**A table of band gaps for crystals that contain selenium**

Below you will find 12 crystals that contain selenium, together with their band gaps. These numbers were calculated using GPAW 26.7.0 and GLLB-SC. These calculations start from crystal structures that had been relaxed with another method, namely rev-vdW-DF2. Bear in mind that the mean atomic mass needs no calculation of this kind, since it comes straight from the formula.

```
crystal        structure  band gap (eV)  mean atomic mass (u)
Mo2TeSeS2           P3m1          0.367                 77.10
PtSnSe4           P2_1/m          0.431                104.95
Sb2TeSe2             R3m          0.510                105.81
GeSnTeSe          Pmc2_1          0.804                 99.48
GaIn3Se4            P3m1          0.867                 91.26
WMoTe3Se            P3m1          0.912                123.59
Mo2Te3Se            P3m1          0.970                108.95
Sn2SeS            Pmc2_1          1.060                 87.11
Ti2Tl2AsPSe10         Cm          1.147                 87.51
W2TeSe3             P3m1          1.344                122.03
W3MoTeSe2S5           Pm          1.347                 91.11
W3MoSe8             Pmm2          1.431                106.60
```

The largest band gap in this table is that of W3MoSe8, 1.431 eV, while the smallest is that of Mo2TeSeS2, 0.367 eV. Knowing the mean atomic mass of a crystal in this table tells us little about its band gap. The mean atomic mass of PtSnSe4 is 104.95 u, very close to the 106.60 u of W3MoSe8. Their band gap, on the other hand, is quite different, at 0.431 eV and 1.431 eV.